Calculated band gap and effective hole mass of crystals that contain carbon

The table lists the band gap and effective hole mass of 6 crystals that contain carbon. All values were calculated with PBE in CP2K. The crystal structures had been relaxed with r2SCAN before these calculations.

```
crystal     structure  band gap (eV)  hole mass (mₑ)
CaCdC2O6       P2_1/c            3.9             2.9
CaAl2C2         P-3m1            0.8             0.5
ZrSiC2         P6_3mc            0.7             0.2
CaCd3C4O12        P-1            3.1             2.9
Si5SnC6            Pm            0.9             0.6
CaCO3            R-3c            5.1             2.6
```

A larger band gap usually goes with a larger effective hole mass here. This is a tendency, not a strict rule. CaCO3 and CaCd3C4O12 do not fit the tendency. The band gap is 5.1 eV for CaCO3 and 3.1 eV for CaCd3C4O12. The effective hole mass is 2.6 mₑ for CaCO3 and 2.9 mₑ for CaCd3C4O12, so the effective hole mass of CaCO3 is smaller. The band gap is largest for CaCO3, with 5.1 eV. It is smallest for ZrSiC2, with 0.7 eV. Split the table into the 3 crystals that contain oxygen and the rest. The mean band gap is 4.0 eV for the first group and 0.8 eV for the second.